### Mean nearest-neighbour distance and surface energy in a set of films that contain iron

The table gives calculated mean nearest-neighbour distance and surface energy for 10 films that contain iron. The calculations were done in UPET at the PET-OMat-S level.

| crystal | crystal structure | film | mean nearest-neighbour distance (Å) | surface energy (J/m²) |
|---|---|---|---|---|
| Mn2Fe3(001) | Immm | 18.8 Å | 2.456 | 2.73 |
| Fe3Re(0001) | P6_3/mmc | 8.1 Å | 2.458 | 2.71 |
| Fe2CoNi(110) | P4/mmm | 8.2 Å | 2.409 | 2.00 |
| Fe3Pd(010) | Cmmm | 4.2 Å | 2.478 | 1.88 |
| FeRh(110) | CsCl type | 12.6 Å | 2.570 | 1.92 |
| FeNi2Pt(110) | Pmmm | 8.4 Å | 2.513 | 1.79 |
| MnFe2Co(010) | Imm2 | 8.1 Å | 2.402 | 2.42 |
| FeCo2Si6(10-10) | P-3m1 | 13.0 Å | 2.300 | 1.70 |
| Fe2Ni(110) | I4/mmm | 3.5 Å | 2.446 | 2.44 |
| FeSe2(010) | Pnnm | 11.6 Å | 2.320 | 0.83 |

For these crystals, the surface energy does not follow the mean nearest-neighbour distance in any obvious way. The surface energy ranges from 0.83 J/m² for FeSe2(010) up to 2.73 J/m² for Mn2Fe3(001).